### Table of mean nearest-neighbour distance and density for crystals of four elements

Calculations with PET-MAD-S 1.6 in UPET 0.3.1 give the mean nearest-neighbour distance and density of the 16 crystals of four elements listed below. Unlike the other columns, the mean atomic mass comes from the chemical formula, not from the calculations.

| crystal | mean atomic mass (u) | mean nearest-neighbour distance (Å) | density (g/cm³) |
|---|---|---|---|
| Cs3KAg2Sb2 (Pm) | 112.1 | 3.252 | 4.65 |
| Li4CuAgP2 (R3m) | 32.6 | 2.512 | 4.14 |
| CaZrIn10Rh2 (Pmmm) | 106.1 | 2.855 | 7.89 |
| YScGaN3 (C2/m) | 40.9 | 2.099 | 5.65 |
| LaSc2SbO6 (R32) | 44.7 | 2.126 | 5.68 |
| BeSnTeC (I2_12_12_1) | 66.8 | 2.153 | 5.76 |
| Zn2GeSnO6 (C2/m) | 41.8 | 1.909 | 6.13 |
| Ti3VWSi3 (P6_322) | 57.8 | 2.533 | 6.54 |
| CsLiWO4 (I-4) | 55.4 | 1.994 | 4.49 |
| MgCdMo2O8 (P2) | 38.1 | 1.869 | 5.40 |
| GaIn4Sb3As2 (Cm) | 104.4 | 2.681 | 5.58 |
| AlGa2In2As5 (Imm2) | 77.1 | 2.504 | 5.12 |
| CaLiGaAs2 (P3m1) | 53.3 | 2.571 | 4.16 |
| Ga2InAsP2 (I-4m2) | 65.2 | 2.427 | 4.73 |
| KSc2AgTe4 (P2/m) | 93.4 | 2.990 | 5.21 |
| Ba4CdSnAs4 (Cm) | 108.0 | 2.943 | 5.37 |

As a rule, though not without exceptions, a higher mean atomic mass goes with a larger mean nearest-neighbour distance in this table. Compare CsLiWO4 with Li4CuAgP2: a higher mean atomic mass for CsLiWO4 (55.4 u against 32.6 u) comes with a smaller mean nearest-neighbour distance (1.994 Å against 2.512 Å). The largest mean nearest-neighbour distance belongs to Cs3KAg2Sb2 (3.252 Å), the smallest mean nearest-neighbour distance to MgCdMo2O8 (1.869 Å).

Some of the crystals listed exist only on paper. The calculations do not tell which of them can be made.